Calculated values of the maximum shift of a host atom and gap between filled and empty levels are reported here for 10 point defects in crystals that contain lead. All calculations used PBEsol as implemented in VASP.

\begin{tabular}{lrrrr}
\hline
crystal & crystal structure & defect & max. shift of a host atom (Å) & gap between filled and empty levels (eV) \\
\hline
MoPbO4 & I4\_1/a & O vacancy, cell of 23 atoms & 0.8 & 0.018 \\
Pb4TeSe3 & Pm-3m & H interstitial, cell of 33 atoms & 0.3 & 0.000 \\
Pb6Te2Se3S & Pm & Se-on-Pb antisite (site 6 of 6), cell of 24 atoms & 0.4 & 0.000 \\
SnPb4TeSe4 & R3m & Sn-on-Se antisite (site 4 of 4), cell of 30 atoms & 0.1 & 0.000 \\
PbS & rock salt & Pb interstitial, cell of 33 atoms & 0.5 & 0.000 \\
SnPbSe2 & P4/mmm & Se-on-Pb antisite, cell of 32 atoms & 0.1 & 0.000 \\
SnPb4TeS4 & R3m & O interstitial, cell of 31 atoms & 0.5 & 0.069 \\
Sn3PbO8 & Cmmm & O vacancy (site 1 of 3), cell of 23 atoms & 0.6 & 0.827 \\
PbTe & rock salt & Te-on-Pb antisite, cell of 32 atoms & 0.0 & 0.000 \\
PbSnS2 & Amm2 & Pb-on-S antisite (5-fold site), cell of 24 atoms & 0.2 & 0.000 \\
\hline
\end{tabular}

The largest maximum shift of a host atom in the table belongs to the O vacancy in MoPbO4 (0.8 Å). The smallest belongs to the Te-on-Pb antisite in PbTe (0.0 Å). Crystals with a larger maximum shift of a host atom tend to have a larger gap between filled and empty levels as well. The tendency does not hold for the O vacancy in MoPbO4 and the O interstitial in SnPb4TeS4. Although the O vacancy in MoPbO4 has a larger maximum shift of a host atom (0.8 Å, against 0.5 Å for the O interstitial in SnPb4TeS4), its gap between filled and empty levels of 0.018 eV is smaller than the 0.069 eV of the O interstitial in SnPb4TeS4.